**Calculated distance to the site's neighbours and change in volume per atom for point defects in crystals that contain germanium**

For 12 point defects in crystals that contain germanium, we calculated the distance to the site's neighbours and change in volume per atom with PET-OMat-S in UPET, and the results are collected below.

| crystal | crystal structure | defect | mean distance to neighbours (Å) | change in volume (%) |
|---|---|---|---|---|
| SiGe3Sn2N8 | R-3m | Bi-doped, cell of 28 atoms | 2.157 | 2.03 |
| SiGe3 | Cm | Sb-doped, cell of 32 atoms | 2.635 | 1.82 |
| ZnGeN2 | R3m | In-doped, cell of 28 atoms | 2.178 | 1.76 |
| Si2Ge3Sn | I-4m2 | 25% Ga, +1% biaxial strain in the (001) plane | 2.480 | 1.02 |
| ZrPtGe | half-Heusler | Lu-doped, cell of 24 atoms | 2.760 | 0.92 |
| Si7Ge5 | Cm | 4.76% Al | 2.450 | 0.79 |
| Si4Ge | Imm2 | Al-doped, cell of 30 atoms | 2.442 | 0.69 |
| SiGe | zinc blende | 6.25% Ga | 2.453 | 0.58 |
| Ge | diamond | 3.12% Li | 2.472 | 0.20 |
| Si4GeC3 | Amm2 | As-doped, cell of 32 atoms | 2.247 | −0.06 |
| Ti4Si3Ge | Fmmm | Ga-doped, cell of 32 atoms | 2.768 | −0.52 |
| Ge2SnC | R3m | Si-doped, cell of 28 atoms | 2.426 | −0.56 |

Set against each other, the distance to the site's neighbours and the change in volume per atom of these crystals show no clear connection. Al-doped Si4Ge and Si-doped Ge2SnC have almost the same distance to the site's neighbours (2.442 Å and 2.426 Å), but their change in volume per atom differs clearly: 0.69 % against −0.56 %.